For 12 crystals of four elements I calculated the formation energy and maximum atomic spin moment with PBE+U, using VASP 6.6.1, and collected the results below.

```
crystal      structure  formation energy (eV/atom)  max. spin moment of an atom (μB)
Na2Ti3VO9         C2/m                      −3.021                               1.0
NaScVO4         Pmc2_1                      −2.930                               1.0
Be3TlNiF9        P-6c2                      −3.114                               1.9
ZrInNiF7          Cmcm                      −3.131                               1.9
Na2Ti3CrO9        C2/m                      −2.908                               2.1
VCrNi2O6        P2_1/m                      −1.783                               2.9
MnNi4GeO8        F-43m                      −1.517                               3.8
MnNiPO5           C2/c                      −2.196                               3.9
V4Mn2O9F3         Amm2                      −2.524                               4.0
RbGdPdO3          C2/m                      −2.286                               6.8
GdFe2Ru2Ge2       Pnnm                      −0.348                               7.0
Ca2GdZn9Co6     P6/mmm                      −0.165                               7.0
```

The formation energy runs from −3.131 eV/atom for ZrInNiF7 up to −0.165 eV/atom for Ca2GdZn9Co6. Crystals with a larger maximum atomic spin moment mostly have a higher formation energy as well, though not in every case.

Compare V4Mn2O9F3 and VCrNi2O6: V4Mn2O9F3 has a maximum atomic spin moment of 4.0 μB and VCrNi2O6 one of 2.9 μB, so V4Mn2O9F3 has the larger maximum atomic spin moment. Its formation energy is lower, though: −2.524 eV/atom for V4Mn2O9F3, −1.783 eV/atom for VCrNi2O6. 3 of the crystals contain gadolinium. Their formation energy averages −0.933 eV/atom, while the others come to −2.569 eV/atom. One caveat: these calculations say nothing about whether every crystal here can be made, and some are known only on paper.